## Calculated values: formation energy and density of crystals that contain platinum

For 9 crystals that contain platinum I calculated formation energy and density with PBE. The runs were done in SIESTA, and the results are in the table.

```
crystal             formation energy (eV/atom)  density (g/cm³)
Ca4PtO6 (R-3c)                           −2.46             5.16
La2CdPtGe2 (P-6m2)                       −0.82             8.12
Ni4PdPt3Si8 (Pm)                         −0.54             8.61
Ni2PdPtSi4 (Pm)                          −0.53             7.98
PtRuSiGe (Pm)                            −0.47            10.77
PdPtGe2 (Pmn2_1)                         −0.44            10.93
V2NiPtSi4 (Pm)                           −0.39             6.91
PtIrW2 (Pmm2)                            −0.28            20.45
FeNiPdPt (P2/m)                          −0.12            12.62
```

Of all entries, PtIrW2 has the highest density, at 20.45 g/cm³. Ca4PtO6 has the lowest, at 5.16 g/cm³. There is a positive tendency between formation energy and density. Where the formation energy is higher, the density is mostly higher too. V2NiPtSi4 and Ni4PdPt3Si8 do not fit the tendency. The formation energy of V2NiPtSi4 is higher (−0.39 eV/atom against −0.54 eV/atom), while its density is lower (6.91 g/cm³ against 8.61 g/cm³).